### Comparing distance to the site's neighbours and change in volume per atom across chlorine-doped crystals

The table gives calculated distance to the site's neighbours and change in volume per atom for 17 chlorine-doped crystals. The calculations were done in UPET 0.3.1 at the PET-OMat-S+D3(BJ) level.

```
crystal     crystal structure                                                                defect  mean distance to neighbours (Å)  change in volume (%)
GeO2                 P4_2/mnm                                            Cl-doped, cell of 24 atoms                             2.28                 7.204
Mg7ZnO8                  Cmmm                                            Cl-doped, cell of 32 atoms                             2.37                 6.481
Zr3GeO8                  Cmmm                                            Cl-doped, cell of 24 atoms                             2.50                 4.026
MnO2                   P4_2nm                                            Cl-doped, cell of 36 atoms                             2.21                 4.015
LaGaS2O                  Pbcm                                            Cl-doped, cell of 40 atoms                             2.56                 2.288
Ga2In2Se3S               P3m1                                            Cl-doped, cell of 32 atoms                             2.63                 1.746
WSeS                    P-6m2                                            Cl-doped, cell of 24 atoms                             2.51                 0.689
Bi2SeO2                I4/mmm                                            Cl-doped, cell of 25 atoms                             3.55                 0.663
Ga2TeSe                   R3m  Cl-doped, −1.2% biaxial strain in the (0001) plane, cell of 28 atoms                             2.63                 0.645
CdSe              zinc blende                                            Cl-doped, cell of 32 atoms                             2.81                 0.645
SnSeS                    P3m1                                            Cl-doped, cell of 24 atoms                             2.79                 0.592
Se                     P3_121    Cl-doped, +3% biaxial strain in the (0001) plane, cell of 27 atoms                             2.64                 0.354
GaIn3Se4                 P3m1                                            Cl-doped, cell of 32 atoms                             2.72                 0.027
HfS2                CdI2 type                                            Cl-doped, cell of 27 atoms                             2.67                −0.364
Hf2SeS3                  P3m1                                            Cl-doped, cell of 24 atoms                             2.65                −0.473
HfSnSeS3                 P3m1                                            Cl-doped, cell of 24 atoms                             2.65                −0.530
Na2BrF                 P4/mmm                                            Cl-doped, cell of 32 atoms                             2.65                −1.613
```

In general, the distance to the site's neighbours goes down as the change in volume per atom goes up, although not in every case. This does not hold for Cl-doped Bi2SeO2 and Cl-doped Hf2SeS3, though: the change in volume per atom of Cl-doped Bi2SeO2 is larger (0.663 % compared with −0.473 %), yet its distance to the site's neighbours is larger than that of Cl-doped Hf2SeS3 (3.55 Å compared with 2.65 Å). On average, the change in volume per atom is 4.113 % for the 6 crystals that contain oxygen and 0.156 % for the rest.